The following table gives calculated values for the density of states near the Fermi level and formation energy of 14 crystals of three elements. The calculations were carried out in VASP with rMS-RPBEl.

| crystal | DOS within 0.2 eV of the Fermi level (states/eV per atom) | formation energy (eV/atom) |
|---|---|---|
| SrTaO3 (cubic perovskite) | 0.232 | -2.6664 |
| Sc2ZrN3 (P-3m1) | 0.167 | -1.7887 |
| Sc2TiN3 (P-3m1) | 0.223 | -1.7479 |
| SrPbO3 (cubic perovskite) | 0.188 | -1.4393 |
| HfTi2C3 (Immm) | 0.138 | -0.9033 |
| Ti2TaC3 (Immm) | 0.257 | -0.8682 |
| CaCuAs (P6_3/mmc) | 0.115 | -0.8023 |
| Ti2VC3 (Immm) | 0.325 | -0.7724 |
| CaCuAs (I4_1md) | 0.276 | -0.7460 |
| CaCuAs (P4/nmm) | 0.073 | -0.7217 |
| Ti3Co4Rh (R-3m) | 0.748 | -0.3766 |
| Ti3Co4Cu (R-3m) | 0.774 | -0.3304 |
| Ti3Co4Ag (R-3m) | 0.797 | -0.2527 |
| SiSnAs2 (I-42d) | 0.082 | 0.1207 |

Among these crystals, the density of states near the Fermi level is highest for Ti3Co4Ag and lowest for CaCuAs (P4/nmm), with values of 0.797 states/eV per atom and 0.073 states/eV per atom respectively. Knowing the density of states near the Fermi level of a crystal in this table does not allow a reliable guess at its formation energy. It is useful to divide the table into two groups. For the 3 crystals that contain cobalt, the mean density of states near the Fermi level is 0.773 states/eV per atom. For the other crystals it is 0.189 states/eV per atom.